**Calculated ionisation energy and minimum direct gap of films with (100) faces**

Below are ionisation energy and minimum direct gap of 13 films with (100) faces. All values were calculated with HSE06@PBE in GPAW. The crystal structures were relaxed beforehand with PBEsol.

\begin{tabular}{lrrrr}
\hline
crystal & crystal structure & film & ionisation energy (eV) & minimum direct gap (eV) \\
\hline
NaLaCd4P4(100) & P2/m & 21.0 Å & 4.6 & 1.546 \\
Al3InO6(100) & – & 12 Å, In at the surface & 7.7 & 4.765 \\
ZrHfO4(100) & Pmmn & 7.2 Å & 7.1 & 5.505 \\
BaHCl(100) & P4/nmm & 8.7 Å & 5.6 & 4.705 \\
NaInTeSe(100) & C2/m & 4.0 Å & 6.3 & 3.115 \\
Zn3Se2S(100) & Cmc2\_1 & 5.9 Å & 6.8 & 3.557 \\
YAgTe2(100) & P-42\_1m & 6.9 Å & 5.8 & 2.077 \\
BiSbSe3(100) & Pnma & 11.6 Å & 5.5 & 1.494 \\
ZrSiO4(100) & I-4m2 & 9.3 Å & 6.6 & 4.882 \\
K2PtH4(100) & I4/mmm & 5.7 Å & 5.7 & 4.262 \\
Al2GaAs3(100) & I-4m2 & 4.0 Å & 5.9 & 2.543 \\
SiO2(100) & rutile & 18.9 Å & 9.9 & 6.671 \\
TaNbO5(100) & Pmn2\_1 & 9.6 Å & 7.4 & 4.238 \\
\hline
\end{tabular}

- A larger minimum direct gap is mostly found in crystals whose ionisation energy is higher.
- Compare NaInTeSe(100) and BaHCl(100): the ionisation energy is higher for NaInTeSe(100) (6.3 eV, against 5.6 eV), but the minimum direct gap is smaller (3.115 eV, against 4.705 eV).
- TaNbO5(100) is also an exception. Its ionisation energy is higher than that of ZrSiO4(100) (7.4 eV against 6.6 eV), yet its minimum direct gap is smaller (4.238 eV against 4.882 eV).
- The largest minimum direct gap belongs to SiO2(100) (6.671 eV), the smallest to BiSbSe3(100) (1.494 eV).
- 5 crystals here contain oxygen. Their minimum direct gap averages 5.212 eV, against 2.912 eV for the others.
- BaHCl(100) and BiSbSe3(100) have nearly the same ionisation energy, 5.6 eV and 5.5 eV, but their minimum direct gap differs clearly: 4.705 eV against 1.494 eV.